For 6 crystals of space group P-43m that contain carbon, the lattice parameter a and elastic constant C11 were calculated with SevenNet-l3i5 using SevenNet 0.13.0 and are given below.

```
crystal,a (Å),C11 (GPa)
Ge7C,5.5174,81.91
Zr3SiC4,4.9667,171.26
SiSn3C4,4.9009,192.98
Si7C,5.2327,144.00
Mo3SiC4,4.5938,244.68
Ti3SiC4,4.6596,195.92
```

Sorted by lattice parameter a, the crystals stand in precisely the reverse of the order obtained by sorting them by elastic constant C11. With 5.5174 Å, the lattice parameter a of Ge7C is the largest in the table. That of Mo3SiC4, 4.5938 Å, is the smallest.